## Exercise: density of states near the Fermi level and work function of films that contain iron

The density of states near the Fermi level and work function of 8 films that contain iron are given below. These values come from calculations with LDA in CP2K. The crystal structures were relaxed beforehand with PBEsol.

```
crystal     crystal structure   film  DOS within 0.2 eV of the Fermi level (states/eV per atom)  work function (eV)
Fe3Co(010)               Immm  4.0 Å                                                      0.967                4.57
FeCo2(001)             I4/mmm  5.3 Å                                                      1.280                4.45
Fe2B(101)              I4/mcm  8.0 Å                                                      0.785                4.30
Zr2Fe(101)             I4/mcm  6.3 Å                                                      1.343                4.08
FeCo(100)                Cmmm  4.2 Å                                                      1.427                3.65
GaFe3(110)              Fm-3m  4.0 Å                                                      1.019                4.67
FeNi(100)                C2/m  4.1 Å                                                      1.181                4.87
FeB4(010)                Pnnm  7.9 Å                                                      0.336                6.07
```

The work function ranges from 3.65 eV for FeCo(100) to 6.07 eV for FeB4(010). So FeB4(010) has the largest value, and FeCo(100) has the smallest. Next we compare the work function with the density of states near the Fermi level. Crystals with a larger work function mostly have a lower density of states near the Fermi level. An exception to the trend: FeNi(100) has a larger work function than Fe2B(101) (4.87 eV against 4.30 eV), but a higher density of states near the Fermi level (1.181 states/eV per atom against 0.785 states/eV per atom).